In this experiment 18 crystals that contain aluminium were calculated with SevenNet-l3i5 in SevenNet, and their volume per atom and density are set out below. Only the mean atomic mass is not a computed value. It is given by the formula of each crystal.

```
crystal,volume per atom (Å³),mean atomic mass (u),density (g/cm³)
Mn2AlB2 (Cmmm),9.1,31.7,5.787
Al3InN4 (I4/mmm),9.8,31.5,5.355
LuScAl2O6 (Imm2),9.9,37.0,6.174
Al5InWO12 (P1),10.0,32.9,5.464
AlCo2Ni (I4/mmm),11.4,50.9,7.437
Ti4AlN3 (P6_3/mmc),11.4,32.6,4.725
AlIn3O6 (R32),12.0,46.7,6.450
ScAlGa2N4 (P-42m),12.2,33.4,4.547
SmAl3Co2 (P6/mmm),16.1,58.2,5.990
ZrAl (P4/mmm),19.4,59.1,5.061
AlGaIn3As3N2 (Cm),20.5,69.4,5.626
VAlO4 (P6_3mc),21.7,23.7,1.809
LaAl3 (P6_3/mmc),22.3,55.0,4.086
GaAl3As4 (Cc),23.7,56.3,3.946
AlGaIn2S6 (P1),25.6,51.9,3.369
AlGaInAs3 (P3m1),25.7,72.7,4.699
AlInSbP (Pm),28.1,73.6,4.358
Ba10Al10InBi (Pmm2),33.1,89.4,4.487
```

Of the crystals in the table, Ba10Al10InBi has the largest volume per atom, at 33.1 Å³, and Mn2AlB2 the smallest, at 9.1 Å³. Sorting the table by volume per atom shows the mean atomic mass increasing for the most part. An exception is VAlO4: its volume per atom is larger than that of AlCo2Ni (21.7 Å³ against 11.4 Å³), yet its mean atomic mass is lower (23.7 u against 50.9 u).